## Crystals of three elements: shear modulus, elastic constant C33 and elastic constant C12

This table gathers 9 crystals of three elements and gives the shear modulus, elastic constant C33 and elastic constant C12 of each, as PET-OMat-S predicts them in UPET.

```
crystal,structure,shear modulus (GPa),C33 (GPa),C12 (GPa)
CaGeP2,P3m1,6.5,111,31.0
CdSnTe3,R3m,10.9,60,34.4
ZrV2Co2,I4/mmm,35.0,205,141.9
EuCo3Ag2,P6/mmm,47.1,189,74.1
TiTaMo,P3m1,49.5,236,155.7
GaFe2Co,P4/mmm,61.5,228,138.8
Os4Si3Ge,R3,68.1,365,150.7
TcWO6,P4/mmm,121.0,561,229.1
NbCo6W,P-6m2,124.4,446,169.5
```

No crystal here has a shear modulus above that of NbCo6W, 124.4 GPa, and none falls below that of CaGeP2, 6.5 GPa. Where the elastic constant C33 is higher, the shear modulus tends to be higher too. With an elastic constant C33 of 111 GPa, CaGeP2 outranks CdSnTe3 at 60 GPa. Its shear modulus, however, comes out lower: 6.5 GPa for CaGeP2 against 10.9 GPa for CdSnTe3.